### Calculated distance to the site's neighbours and change in volume per atom of point defects in crystals that contain arsenic

We calculated the distance to the site's neighbours and change in volume per atom of 11 point defects in crystals that contain arsenic with PBEsol in VASP. The results are collected in the table below.

| crystal | crystal structure | defect | mean distance to neighbours (Å) | change in volume (%) |
|---|---|---|---|---|
| K4CdAs2 | R-3m | Sr-doped, cell of 28 atoms | 3.6759 | −1.582 |
| Hg2AsI | R3m | 14.3% Se | 2.7020 | 0.722 |
| AlInAs2 | P-4m2 | 25% Sn | 2.6766 | 1.256 |
| NbAs | I4_1md | Hf-doped, cell of 36 atoms | 2.6440 | 0.644 |
| Ga4Sb3As | I-42m | Sn-doped, cell of 32 atoms | 2.5964 | 1.216 |
| GaIn2AsP2 | Imm2 | Cd-doped, cell of 30 atoms | 2.5821 | 1.248 |
| Al3GaBiAs3 | R3m | Zn-doped, cell of 32 atoms | 2.4522 | −0.736 |
| Ga4As3P | R3m | 25% Zn | 2.4299 | −1.017 |
| Ga3As2P | P6_3mc | Zn-doped, cell of 36 atoms | 2.4096 | −0.362 |
| Al4B3As6N | Cm | Si-doped, cell of 42 atoms | 2.4051 | 2.182 |
| Al2Ga4As3P3 | Pm | Si-doped, cell of 24 atoms | 2.3998 | 0.851 |

Among these crystals, the distance to the site's neighbours ranges from 2.3998 Å for Si-doped Al2Ga4As3P3 to 3.6759 Å for Sr-doped K4CdAs2. The distance to the site's neighbours does not follow the change in volume per atom in any clear way for these crystals.